## Calculated density of states near the Fermi level, work function and surface energy of films that contain molybdenum

Listed below are the density of states near the Fermi level, work function and surface energy of 10 films that contain molybdenum. All values are calculated, with PBE as the method and VASP 6.6.1 as the program.

```
crystal,crystal structure,film,DOS within 0.2 eV of the Fermi level (states/eV per atom),work function (eV),surface energy (J/m²)
MoO2(001),P4_2/mnm,8.0 Å,0.6,4.025,1.2
Mo2AsP(010),Pmc2_1,19.2 Å,0.6,3.515,2.2
TaWMo2(010),Cmm2,11.4 Å,0.7,4.612,2.8
NbW2Mo3(010),Amm2,9.0 Å,0.8,4.569,2.9
MoAs(001),Pnma,9.7 Å,0.8,3.545,1.9
Mo2N(11-20),R-3m,4.4 Å,0.8,3.960,2.6
VNi4Mo(100),C2/m,6.3 Å,0.9,4.866,2.2
WMo6(110),C2/m,8.7 Å,0.9,4.317,3.0
Nb3Mo4(001),C2/m,7.1 Å,1.1,3.625,2.9
W2Mo(100),C2/m,4.8 Å,1.9,4.119,3.8
```

On the whole, surface energy and density of states near the Fermi level move in the same direction across the table, although individual crystals depart from this. One departure from the trend concerns TaWMo2(010) and VNi4Mo(100). With a surface energy of 2.8 J/m², TaWMo2(010) lies above VNi4Mo(100) at 2.2 J/m², but its density of states near the Fermi level, 0.7 states/eV per atom, is lower than that of VNi4Mo(100), 0.9 states/eV per atom. Taking separately the 4 crystals that contain tungsten, one obtains a mean surface energy of 3.1 J/m². The other crystals give a mean of 2.2 J/m². Among all entries, the surface energy is highest for W2Mo(100), with 3.8 J/m², and lowest for MoO2(001), with 1.2 J/m².